# Crystals of space group Cm that contain sulfur: band gap, density and net spin moment per atom

This table covers 7 crystals of space group Cm that contain sulfur. Their band gap, density and net spin moment per atom were calculated in VASP 6.6.1 at the PBE level. Densities from PBE are usually slightly too low, since its volumes are slightly larger than measured. As with all such calculations, it remains open whether all of these crystals can be made. Several exist only on paper.

| crystal | band gap (eV) | density (g/cm³) | net moment per atom (μB) |
|---|---|---|---|
| MgMnS2 | 0.30 | 3.31 | 1.25 |
| MnCdS2 | 1.22 | 4.07 | 0.00 |
| Mn2TeS | 0.00 | 4.17 | 2.47 |
| CdCuSeSO8 | 0.00 | 4.30 | 0.08 |
| ZnFeSeS | 0.00 | 4.59 | 0.00 |
| MnCoSO | 0.00 | 4.91 | 0.00 |
| Ca2Ir2SO5 | 0.00 | 7.47 | 0.18 |

Of all entries, Ca2Ir2SO5 has the highest density, at 7.47 g/cm³, and MgMnS2 the lowest, at 3.31 g/cm³. Broadly, a higher density goes with a smaller band gap in this set. Despite a density of 4.07 g/cm³, higher than the 3.31 g/cm³ of MgMnS2, MnCdS2 has a band gap of 1.22 eV, which is larger than the 0.30 eV of MgMnS2. Averaged over the 3 entries that contain oxygen, the density is 5.56 g/cm³. For the rest it is 4.04 g/cm³.